For 6 crystals that contain nickel, the volume per atom, maximum zone-centre phonon frequency without LO shift and band gap were calculated with GPAW at the revPBE level and are given in the table. The mean atomic mass is not a result of the calculations. It follows directly from the chemical formula.

| crystal | volume per atom (Å³) | mean atomic mass (u) | max. phonon at Γ, no LO shift (cm⁻¹) | band gap (eV) |
|---|---|---|---|---|
| NiH (rock salt) | 6.5 | 30 | 491.5 | 0.000 |
| TiNiSi (half-Heusler) | 14.7 | 45 | 324.9 | 0.744 |
| NbNiSi (half-Heusler) | 15.4 | 60 | 291.8 | 0.000 |
| TaNiSi (half-Heusler) | 15.4 | 89 | 294.3 | 0.000 |
| ZrNiSn (half-Heusler) | 19.6 | 90 | 217.8 | 0.500 |
| HfNiSn (half-Heusler) | 19.4 | 119 | 217.6 | 0.382 |

For most crystals in the table, a higher maximum zone-centre phonon frequency without LO shift corresponds to a lower mean atomic mass. One exception is TaNiSi. Its maximum zone-centre phonon frequency without LO shift is higher than that of NbNiSi (294.3 cm⁻¹ against 291.8 cm⁻¹), but its mean atomic mass, 89 u, is higher than that of NbNiSi, 60 u. Of all crystals in the table, NiH has the highest maximum zone-centre phonon frequency without LO shift, at 491.5 cm⁻¹. HfNiSn has the lowest, at 217.6 cm⁻¹.